All values in the table come from PBEsol calculations in the unnamed plane-wave code, and they cover the shear modulus and transverse speed of sound of 8 crystals of space group C2/m.

| crystal | shear modulus (GPa) | transverse speed of sound (km/s) |
|---|---|---|
| Ba2SrCaAg4Bi4 | 25 | 1.776 |
| Y2Si2Se7 | 17 | 1.977 |
| Y2Si2S7 | 22 | 2.734 |
| TaCo2N3 | 97 | 3.002 |
| Y2Si2O7 | 59 | 3.836 |
| MgTiO3 | 68 | 4.205 |
| Si4C | 71 | 5.195 |
| YSc5N6 | 155 | 5.714 |

Broadly speaking, a crystal with a higher transverse speed of sound also has a higher shear modulus, but the pattern is not strict. Compare MgTiO3 with TaCo2N3. The transverse speed of sound of MgTiO3 is higher (4.205 km/s against 3.002 km/s), and still its shear modulus of 68 GPa is lower than that of TaCo2N3, which is 97 GPa.